**Mean nearest-neighbour distance and density of crystals of 5 elements**

For 14 crystals of 5 elements, the mean nearest-neighbour distance and density were calculated with PBE+D3(BJ) in CP2K 2026.2 and are given in the table.

| crystal | mean nearest-neighbour distance (Å) | density (g/cm³) |
|---|---|---|
| AlGa3In2Sb3As3 (Cm) | 2.554 | 5.263 |
| AlGaB2As2N2 (Pmm2) | 1.881 | 4.005 |
| Zn3CdTeSeS2 (Pmm2) | 2.440 | 5.023 |
| Cd2Hg2Te2SeS (Pmm2) | 2.671 | 6.576 |
| Al2In2SbAs2P (Pmm2) | 2.509 | 4.618 |
| BaCaMgTeO6 (F-43m) | 2.153 | 5.402 |
| LiAlH2CO5 (Imma) | 1.323 | 2.315 |
| AlGaIn8As4P6 (P1) | 2.510 | 4.846 |
| BaAlBO3F2 (P-62c) | 1.742 | 4.361 |
| Ga5InSb2AsP3 (Pm) | 2.441 | 4.951 |
| Bi4Sb4Te3Se3S6 (Pm) | 2.823 | 6.482 |
| Sb4TeSeS2I4 (Pm) | 2.815 | 5.604 |
| AlGa2In3As3P3 (P31m) | 2.479 | 4.707 |
| Zn4SiGeSn2N8 (P1) | 1.905 | 5.995 |

Among the crystals listed, the mean nearest-neighbour distance is largest for Bi4Sb4Te3Se3S6 at 2.823 Å and smallest for LiAlH2CO5 at 1.323 Å. The mean nearest-neighbour distance mostly increases along with the density. An exception is Zn4SiGeSn2N8: its density is higher than that of AlGaIn8As4P6 (5.995 g/cm³ against 4.846 g/cm³), yet its mean nearest-neighbour distance is smaller (1.905 Å against 2.510 Å).